### Table of ionisation energy, minimum direct gap and electron affinity: films with (11-20) faces

We calculated the ionisation energy, minimum direct gap and electron affinity of 8 films with (11-20) faces with MS2 in GPAW 26.7.0 and give the results in the table. These values rest on structures relaxed earlier with PBE.

| crystal | crystal structure | film | ionisation energy (eV) | minimum direct gap (eV) | electron affinity (eV) |
|---|---|---|---|---|---|
| Li4IN(11-20) | R-3m | 3.9 Å | 3.57 | 1.616 | 1.96 |
| GaInSbAs(11-20) | P3m1 | 4.4 Å | 5.35 | 1.620 | 3.73 |
| AlAs(11-20) | wurtzite | 12.1 Å | 5.66 | 1.948 | 3.77 |
| Al2GaP3(11-20) | P3m1 | 5.8 Å | 5.79 | 0.803 | 5.08 |
| Cd2HgSeS2(11-20) | P3m1 | 4.3 Å | 5.92 | 1.895 | 4.03 |
| GaAlP2(11-20) | P3m1 | 7.8 Å | 5.97 | 2.224 | 3.85 |
| GaP(11-20) | wurtzite | 3.9 Å | 6.01 | 2.309 | 3.80 |
| LiGaSe2(11-20) | R3m | 6.1 Å | 6.08 | 1.827 | 4.25 |

On the whole, the electron affinity rises with the ionisation energy: where the ionisation energy is higher, the electron affinity tends to be larger too. One case against the tendency: GaP(11-20) has an ionisation energy of 6.01 eV and Al2GaP3(11-20) one of 5.79 eV, but the electron affinity of GaP(11-20) (3.80 eV) is smaller than that of Al2GaP3(11-20) (5.08 eV). The mean electron affinity is 4.14 eV for the 5 crystals that contain gallium and 3.25 eV for those that do not.